For 10 crystals of two elements, the density of states near the Fermi level and formation energy listed in the table are results of calculations carried out with VASP at the LDA level. Only the mean atomic mass is independent of the calculations, being determined by the formula alone.

| crystal | structure | DOS within 0.2 eV of the Fermi level (states/eV per atom) | formation energy (eV/atom) | mean atomic mass (u) |
|---|---|---|---|---|
| InAu3 | Pmmn | 0.31 | -0.14 | 176.43 |
| CrB4 | Immm | 0.10 | -0.35 | 19.05 |
| WMo4 | Fmmm | 0.60 | 0.00 | 113.53 |
| PdSi | Pnma | 0.27 | -0.63 | 67.25 |
| Co3Pd4 | C2/m | 1.06 | 0.08 | 86.07 |
| Cu3Sn | Pmmn | 0.26 | -0.01 | 77.34 |
| GeC | rock salt | 0.41 | 1.18 | 42.32 |
| AlCu | CsCl type | 0.31 | -0.17 | 45.26 |
| W3Mo2 | C2/m | 0.52 | -0.01 | 148.68 |
| Au5Pd | R32 | 0.31 | -0.04 | 181.88 |

In most of these crystals a higher formation energy is matched by a higher density of states near the Fermi level, although this holds as a tendency rather than a rule. A counterexample is provided by Cu3Sn, whose formation energy is higher than that of AlCu (-0.01 eV/atom against -0.17 eV/atom) while its density of states near the Fermi level is lower (0.26 states/eV per atom against 0.31 states/eV per atom). A similar exception appears for GeC and WMo4. Here GeC shows the higher formation energy (1.18 eV/atom versus 0.00 eV/atom), and yet the density of states near the Fermi level of GeC, 0.41 states/eV per atom, is lower than the 0.60 states/eV per atom obtained for WMo4. Of the crystals in the table, Co3Pd4 has the highest density of states near the Fermi level, at 1.06 states/eV per atom, while CrB4 has the lowest, at 0.10 states/eV per atom.